**Calculated distance to the site's neighbours and change in volume per atom of point defects in crystals that contain arsenic**

Below are 9 point defects in crystals that contain arsenic. Their distance to the site's neighbours and change in volume per atom come from calculations with PET-OMat-S+D3(BJ) in UPET 0.3.1.

```
crystal,crystal structure,defect,mean distance to neighbours (Å),change in volume (%)
Cd2Si2As3P,C2,"Se-doped, cell of 32 atoms",2.591,1.3
AlGa5As6,P3m1,"In-doped, cell of 36 atoms",2.604,1.2
GaIn4AsP4,R3m,"Ge-doped, cell of 30 atoms",2.582,0.9
Al6SbAsP4,Cm,"Si-doped, cell of 36 atoms",2.395,0.7
GaInAsP,Pmm2,"Sn-doped, cell of 32 atoms",2.578,0.4
Al2Ga4Sb5As,P3m1,"Te-doped, cell of 48 atoms",2.740,0.2
Al2GaAs3,Imm2,25% Si,2.412,0.0
AlGa2InAs4,R3m,"Ru-doped, cell of 48 atoms",2.392,-0.4
BAs,I-4m2,"6.25% C, −0.8% biaxial strain in the (001) plane",2.048,-0.4
```

In the table, the distance to the site's neighbours ranges from 2.048 Å for BAs with 6.25% C to 2.740 Å for Te-doped Al2Ga4Sb5As. So Te-doped Al2Ga4Sb5As has the largest distance to the site's neighbours and BAs with 6.25% C the smallest distance to the site's neighbours. In most cases, a larger change in volume per atom goes with a larger distance to the site's neighbours. There may be exceptions. Compare Ge-doped GaIn4AsP4 with Te-doped Al2Ga4Sb5As. The change in volume per atom is larger for Ge-doped GaIn4AsP4 (0.9 %) than for Te-doped Al2Ga4Sb5As (0.2 %). But the distance to the site's neighbours of Ge-doped GaIn4AsP4 (2.582 Å) is smaller than that of Te-doped Al2Ga4Sb5As (2.740 Å). 6 crystals in the table contain gallium. Their mean distance to the site's neighbours is 2.551 Å. The other crystals have a mean distance to the site's neighbours of 2.345 Å.